### Band gap and effective electron mass of crystals of three elements from calculation

For this numerical experiment the band gap and effective electron mass of 7 crystals of three elements were calculated with WC, using GPAW, and the results are collected in the following table. The structures used here were not relaxed in the present calculations but had previously been relaxed with LDA.

| crystal | structure | band gap (eV) | electron mass (mₑ) |
|---|---|---|---|
| Zn2TeSe | P3m1 | 0.52 | 0.09 |
| GaIn2P3 | Cm | 0.81 | 0.08 |
| TiGe3C4 | P3m1 | 1.04 | 0.47 |
| Li2TeO3 | Cc | 2.66 | 0.93 |
| Li2SeO3 | Cc | 3.63 | 1.11 |
| Si3GeO8 | C2 | 5.02 | 0.64 |
| Si2CO6 | C2 | 6.44 | 0.77 |

On the whole, the band gap is larger where the effective electron mass is larger, even if not every pair of crystals follows this pattern. One pair that departs from this trend is Li2TeO3 and Si3GeO8. Although the effective electron mass of Li2TeO3 is larger (0.93 mₑ compared with 0.64 mₑ), its band gap of 2.66 eV is smaller than the 5.02 eV found for Si3GeO8. The band gap of Si2CO6, 6.44 eV, is the largest in the set, whereas that of Zn2TeSe, 0.52 eV, is the smallest.